This entry collects 7 single layers. For each one I list the band gap and mean nearest-neighbour distance, calculated in Quantum ESPRESSO at the revPBE+D3(BJ) level.

<table>
<tr><th>crystal</th><th>band gap (eV)</th><th>mean nearest-neighbour distance (Å)</th></tr>
<tr><td>Ga2SeS</td><td>2.4</td><td>2.4087</td></tr>
<tr><td>GeC</td><td>2.2</td><td>1.8712</td></tr>
<tr><td>Al2SeS</td><td>2.1</td><td>2.3797</td></tr>
<tr><td>InS</td><td>2.0</td><td>2.5414</td></tr>
<tr><td>In2SeS</td><td>1.9</td><td>2.5981</td></tr>
<tr><td>BiAsTeSe2</td><td>1.1</td><td>2.7959</td></tr>
<tr><td>BiSbTeSe2</td><td>1.0</td><td>2.8912</td></tr>
</table>

The band gap and the mean nearest-neighbour distance tend to move in opposite directions in this table, although a few rows break the pattern. One exception is Ga2SeS: its band gap is larger than that of GeC (2.4 eV against 2.2 eV), yet its mean nearest-neighbour distance is larger (2.4087 Å against 1.8712 Å). Mean band gap: 2.1 eV over the 4 crystals that contain sulfur, 1.4 eV over all others.